Table of maximum atomic spin moment and density of states near the Fermi level for crystals that contain copper

The data set covers 7 crystals that contain copper. Their maximum atomic spin moment and density of states near the Fermi level are computed values, from SCAN calculations run in VASP. The calculations use structures previously relaxed with a different method, PBEsol.

```
crystal,max. spin moment of an atom (μB),DOS within 0.2 eV of the Fermi level (states/eV per atom)
GdCu (CsCl type),6.972,0.8
Co2Cu (I4/mcm),1.927,0.8
Co3Cu (P-3m1),1.809,0.6
CoCu2Pt (P4mm),1.984,0.5
Mn3CuO4 (R-3m),4.458,0.3
GaInCuO4 (R3m),0.707,0.1
MnCu2SnS4 (I-42m),4.236,0.0
```

Within this table, density of states near the Fermi level and maximum atomic spin moment show no clear relationship. Taking only the 3 crystals that contain cobalt, the mean maximum atomic spin moment comes to 1.907 μB. The other crystals give a mean of 4.093 μB. GdCu has the largest maximum atomic spin moment of all entries, at 6.972 μB. At the other end is GaInCuO4, with 0.707 μB.